Hafnium vacancies: calculated outward shift of the neighbours and maximum shift of a host atom

Each of the 11 hafnium vacancies in the table was calculated with LDA in the unnamed plane-wave code, and the columns give the resulting outward shift of the neighbours and maximum shift of a host atom.

```
crystal	crystal structure	defect	mean outward shift of neighbours (Å)	max. shift of a host atom (Å)
Hf3TaNb2N6	P3m1	Hf vacancy (site 3 of 3), cell of 47 atoms	0.06	0.1
Hf5NbC6	P-3m1	Hf vacancy (site 3 of 3), cell of 47 atoms	0.07	0.1
HfTa2C3	Immm	Hf vacancy, cell of 29 atoms	0.03	0.1
Hf4CN2	I4/mmm	Hf vacancy (5-fold site), cell of 34 atoms	0.10	0.1
CaHfNi2C2	P-4m2	Hf vacancy, cell of 23 atoms	0.02	0.1
Hf3Ni2Si3	Cmcm	Hf vacancy (16-fold site), cell of 47 atoms	-0.02	0.1
Hf2TiNbO8	C2/m	Hf vacancy, cell of 35 atoms	0.13	0.2
Zr2HfTiO8	I-4	Hf vacancy, cell of 47 atoms	0.13	0.2
ZrHfO4	P-4m2	Hf vacancy, +2.4% biaxial strain in the (001) plane, cell of 47 atoms	0.10	0.3
Hf2SiSnO8	I-4m2	Hf vacancy (8-fold site), cell of 23 atoms	0.27	0.4
HfMnO3	R3c	Hf vacancy, cell of 39 atoms	0.20	0.5
```

The maximum shift of a host atom generally follows the outward shift of the neighbours: a larger outward shift of the neighbours mostly comes with a larger maximum shift of a host atom. The Hf vacancy in Hf2TiNbO8 has a larger outward shift of the neighbours than the Hf vacancy in ZrHfO4 (0.13 Å against 0.10 Å), yet its maximum shift of a host atom is smaller: 0.2 Å against 0.3 Å. The outward shift of the neighbours ranges from -0.02 Å for the Hf vacancy in Hf3Ni2Si3 to 0.27 Å for the Hf vacancy in Hf2SiSnO8.